# Calculated minimum optical phonon frequency, maximum zone-centre phonon frequency without LO shift and density of crystals of space group I4/mmm that contain nitrogen

The following table gives minimum optical phonon frequency, maximum zone-centre phonon frequency without LO shift and density for 10 crystals of space group I4/mmm that contain nitrogen. The values were obtained with r2SCAN, as implemented in the unnamed plane-wave code.

| crystal | min. optical phonon at Γ (cm⁻¹) | max. phonon at Γ, no LO shift (cm⁻¹) | density (g/cm³) |
|---|---|---|---|
| Zr3HfN4 | 122.8 | 501.44 | 8.83 |
| Th2TeN2 | 60.7 | 537.39 | 9.28 |
| Th2SbN2 | 62.1 | 553.65 | 8.94 |
| Zr2HfCN2 | 159.6 | 558.21 | 9.08 |
| Th2SN2 | 40.8 | 584.25 | 8.81 |
| YSc2N3 | 85.6 | 604.24 | 4.86 |
| Ti2MoCN2 | 156.2 | 625.44 | 6.54 |
| Sc4GaN5 | −85.2 | 723.88 | 4.80 |
| Sc3Ga2N5 | −29.6 | 725.16 | 5.34 |
| Sc4AlN5 | −113.2 | 792.30 | 4.23 |

The highest density belongs to Th2TeN2 (9.28 g/cm³). The lowest belongs to Sc4AlN5 (4.23 g/cm³). In general, the maximum zone-centre phonon frequency without LO shift is lower where the density is higher. Zr2HfCN2 and Zr3HfN4 run against this tendency. The density is 9.08 g/cm³ for Zr2HfCN2 and 8.83 g/cm³ for Zr3HfN4, but the maximum zone-centre phonon frequency without LO shift of Zr2HfCN2, 558.21 cm⁻¹, is higher than that of Zr3HfN4, 501.44 cm⁻¹. The mean density is 4.81 g/cm³ for the 4 crystals that contain scandium and 8.58 g/cm³ for all others. The phonon frequencies below follow the usual convention of giving imaginary values as negative numbers. Any such value means the structure is not stable in its present form.